The table lists the formation energy, net spin moment per atom outside the frozen 4f shells and volume per atom of 12 crystals that contain vanadium, calculated with PBE in VASP. The mean atomic mass is not a result of the calculations but follows from the formula.

```
crystal	formation energy (eV/atom)	mean atomic mass (u)	net moment per atom, without frozen 4f (μB)	volume per atom (Å³)
SmVB3C (Pbam)	-0.506	41.0	0.00	10.1
ErZr2V3B5 (P6_3/mmc)	-0.115	50.6	0.00	14.2
PrVB2 (Pnma)	-0.042	53.4	0.00	15.5
TmVP4 (Pbam)	-0.520	57.3	0.00	17.8
Pr2V3Cu9P7 (Pm)	-0.493	58.3	0.08	14.3
NdV16Ga12 (R3m)	-0.045	61.9	0.19	14.9
DyV2Fe5Co5 (Imm2)	-0.092	64.5	1.02	12.6
DyV8As5 (Pmmn)	-0.459	67.5	0.00	15.6
TbDyVB2 (Pnma)	0.097	78.8	0.19	18.5
Dy2VSe5 (Pbam)	-1.612	96.3	0.15	22.5
Tm3V2Fe2 (Pbcm)	0.096	102.9	0.20	19.5
Dy2V3Ir (P6_3/mmc)	-0.140	111.7	0.08	18.2
```

On the whole, the volume per atom is larger where the mean atomic mass is higher, although the tendency is not strict. An exception is seen for DyV2Fe5Co5 and PrVB2: DyV2Fe5Co5 has the higher mean atomic mass of the two (64.5 u against 53.4 u), yet its volume per atom is smaller (12.6 Å³ against 15.5 Å³). The volume per atom is largest for Dy2VSe5, with 22.5 Å³, and smallest for SmVB3C, with 10.1 Å³.